We calculate shear modulus, elastic constant C33, volume per atom and maximum zone-centre phonon frequency without LO shift for 9 crystals of three elements with PET-OMat-S, running UPET 0.3.1, and list the results below.

| crystal | shear modulus (GPa) | C33 (GPa) | volume per atom (Å³) | max. phonon at Γ, no LO shift (cm⁻¹) |
|---|---|---|---|---|
| TaWB4 (P-6m2) | 207.16 | 570.2 | 9.5 | 896 |
| Si5PbC6 (P3m1) | 134.26 | 433.5 | 11.7 | 918 |
| V2GaC (R3m) | 117.96 | 286.2 | 12.0 | 692 |
| ScAlO3 (R3c) | 97.30 | 244.8 | 10.0 | 681 |
| Fe2PdPt5 (I4/mmm) | 79.30 | 265.1 | 14.8 | 219 |
| Hf2ZnC (P6_3/mmc) | 70.08 | 189.3 | 16.5 | 591 |
| VNiSi4 (R-3m) | 59.47 | 242.8 | 14.2 | 384 |
| LaZnAg (P-6m2) | 16.85 | 43.5 | 23.9 | 146 |
| KNaTe (P4/nmm) | 9.29 | 27.1 | 35.9 | 181 |

The table shows the maximum zone-centre phonon frequency without LO shift mostly following the shear modulus: higher shear modulus, higher maximum zone-centre phonon frequency without LO shift. TaWB4 and Si5PbC6 do not fit the tendency. With the higher shear modulus (207.16 GPa against 134.26 GPa), TaWB4 still has the lower maximum zone-centre phonon frequency without LO shift (896 cm⁻¹ against 918 cm⁻¹). Si5PbC6 has the highest maximum zone-centre phonon frequency without LO shift in the table, at 918 cm⁻¹, and LaZnAg the lowest, at 146 cm⁻¹. We split the table: 3 crystals contain carbon and average 734 cm⁻¹ for the maximum zone-centre phonon frequency without LO shift, the remaining ones 418 cm⁻¹.